Crystals that contain hafnium: longitudinal speed of sound, Young's modulus, transverse speed of sound and minimum optical phonon frequency

Calculations with MACE-MPA-0 in MACE give the longitudinal speed of sound, Young's modulus, transverse speed of sound and minimum optical phonon frequency of the 8 crystals that contain hafnium shown in the table.

```
crystal     structure  longitudinal speed of sound (km/s)  Young's modulus (GPa)  transverse speed of sound (km/s)  min. optical phonon at Γ (cm⁻¹)
MgHfAl2O6      P4/mmm                                7.70                  296.9                              4.44                             -200
HfTiSi4          F222                                6.73                  235.7                              3.91                              138
Zr3HfN4          Cmmm                                7.01                  331.9                              3.85                               97
MgHfO3           Pnma                                6.38                  237.5                              3.59                             -112
HfTiN            Cmmm                                6.11                  280.9                              3.40                               63
HfCoNi2Si4         Pm                                5.41                  146.9                              2.75                               65
HfNbO4         Pmn2_1                                4.90                   44.7                              1.87                               17
HfAg5Sn2         Pmm2                                3.16                   45.0                              1.26                               42
```

The Young's modulus is highest for Zr3HfN4 and lowest for HfNbO4, at 331.9 GPa and 44.7 GPa respectively. The Young's modulus and the longitudinal speed of sound tend to rise together: where the Young's modulus is higher, the longitudinal speed of sound is usually higher too. The trend does not hold for every pair. HfTiN has the higher Young's modulus (280.9 GPa against 235.7 GPa), yet its longitudinal speed of sound is lower than that of HfTiSi4 (6.11 km/s against 6.73 km/s).

Negative entries in the phonon table are to be read as imaginary frequencies. An imaginary frequency indicates that the structure, as given, is not stable.